**Calculated values of volume per atom, density and formation energy for crystals that contain potassium**

We calculate the volume per atom, density and formation energy of 10 crystals that contain potassium with SevenNet-l3i5 in SevenNet 0.13.0, and the table below gives the results.

```
crystal              volume per atom (Å³)  density (g/cm³)  formation energy (eV/atom)
K2ReI6 (Fm-3m)                     41.039            4.612                     -0.7577
K3SiBr7 (P4/mbm)                   34.867            3.051                     -1.2917
KFeBr4 (P4/mmm)                    33.443            3.431                     -0.8162
K2AgAs (Cmcm)                      30.900            3.506                     -0.4275
KCuCl2 (P4/mmm)                    24.157            2.982                     -0.9127
KSbF6 (P4_2/mcm)                   17.701            3.223                     -2.6271
K2HfF6 (C2/c)                      14.959            4.572                     -3.4991
KLaZr2O6 (Fm-3m)                   14.664            5.169                     -3.0335
KLiNb2O6 (C2)                      14.620            3.724                     -2.4190
KNaLa2Sn4O12 (Pmm2)                13.575            6.157                     -2.1186
```

The formation energy is highest for K2AgAs, at -0.4275 eV/atom, and lowest for K2HfF6, at -3.4991 eV/atom. Crystals with a larger volume per atom mostly have a higher formation energy as well. The tendency does not hold for K2HfF6 and KNaLa2Sn4O12. Although K2HfF6 has the larger volume per atom of the two, 14.959 Å³ against 13.575 Å³, its formation energy of -3.4991 eV/atom is lower than the -2.1186 eV/atom of KNaLa2Sn4O12. We split the table into the 3 crystals that contain oxygen and the others. The mean formation energy is -2.5237 eV/atom for the first group and -1.4760 eV/atom for the second.